# Gap between filled and empty levels and maximum atomic spin moment for a set of point defects in crystals that contain silicon

The table lists the gap between filled and empty levels and maximum atomic spin moment of 6 point defects in crystals that contain silicon, calculated with PBEsol+D3(BJ) in GPAW 26.7.0. Before these calculations, the structures were relaxed with r2SCAN, which is a different method.

| crystal | crystal structure | defect | gap between filled and empty levels (eV) | max. spin moment of an atom (μB) |
|---|---|---|---|---|
| SiC | R3m | Si vacancy (site 2 of 5), cell of 69 atoms | 0.0 | 0.200 |
| SiO2 | I-42d | F-doped, cell of 24 atoms | 0.1 | 0.153 |
| Si5GeN8 | Pm | N vacancy (site 2 of 8), cell of 27 atoms | 0.5 | 0.210 |
| Mg2SiO4 | P-3m1 | F-doped, cell of 42 atoms | 0.6 | 0.292 |
| SnSiO4 | Cmmm | 12.5% N | 0.7 | 0.315 |
| Si3GeO8 | C2 | Si vacancy (site 1 of 2), cell of 23 atoms | 1.1 | 0.595 |

In most cases, the crystals with the larger gap between filled and empty levels also have the larger maximum atomic spin moment. The tendency does not hold for F-doped SiO2 and the Si vacancy in SiC. Although F-doped SiO2 has a larger gap between filled and empty levels, 0.1 eV compared with 0.0 eV, its maximum atomic spin moment of 0.153 μB is smaller than the 0.200 μB of the Si vacancy in SiC. The maximum atomic spin moment is largest for the Si vacancy in Si3GeO8 and smallest for F-doped SiO2.